# Minimum optical phonon frequency and Poisson's ratio of crystals of four elements

Let's look at 9 crystals of four elements. We use MACE with MACE-MPA-0+D3(BJ) to calculate their minimum optical phonon frequency and Poisson's ratio, and the table sums them up.

```
crystal            min. optical phonon at Γ (cm⁻¹)  Poisson's ratio
Li2TaSbO6 (R3)                                 112             0.29
ZrGe2SnO6 (R3m)                                 72             0.34
AlGa2InO6 (R3)                                 147             0.31
YSc2In2N5 (Immm)                                99             0.23
GaB3PN3 (Pmm2)                                  44             0.33
HfGe2SnO8 (Cmm2)                               108             0.28
KBH8O7 (P-1)                                   −29             0.37
MgZn2CdO4 (R3m)                                 43             0.38
In2CdSnO6 (P-3m1)                               45             0.40
```

When the minimum optical phonon frequency goes up, the Poisson's ratio mostly goes down. One exception shows up with AlGa2InO6 and YSc2In2N5: AlGa2InO6 has the higher minimum optical phonon frequency (147 cm⁻¹ against 99 cm⁻¹), and still its Poisson's ratio is higher, 0.31 against 0.23. When a phonon frequency in the table shows up negative, read it as imaginary. An imaginary frequency means the crystal does not stay stable in this form.